### Computed mean nearest-neighbour distance and Young's modulus across crystals of four elements

Here we compare mean nearest-neighbour distance and Young's modulus for 8 crystals of four elements. The values come from calculations with SevenNet-l3i5, run in SevenNet.

| crystal | structure | mean nearest-neighbour distance (Å) | Young's modulus (GPa) |
|---|---|---|---|
| Na3Co3GeO8 | P2/m | 2.010 | 115.79 |
| Zn3CdSO3 | Pm | 2.064 | 71.48 |
| ZnRePb2O6 | Fm-3m | 2.132 | 98.70 |
| Sr2CaHf3O9 | P4/mmm | 2.230 | 231.92 |
| Zr2Hf2Ni7Ge6 | Fmmm | 2.510 | 158.55 |
| AlCoCuIr | P3m1 | 2.542 | 179.97 |
| CoCuRhIr | P3m1 | 2.557 | 151.06 |
| TiSn3Se4S4 | C2/m | 2.574 | 41.40 |

Of all the crystals here, TiSn3Se4S4 has the largest mean nearest-neighbour distance. Its value is 2.574 Å. The smallest mean nearest-neighbour distance is that of Na3Co3GeO8, 2.010 Å. Young's modulus and mean nearest-neighbour distance do not follow each other in any clear way in this set.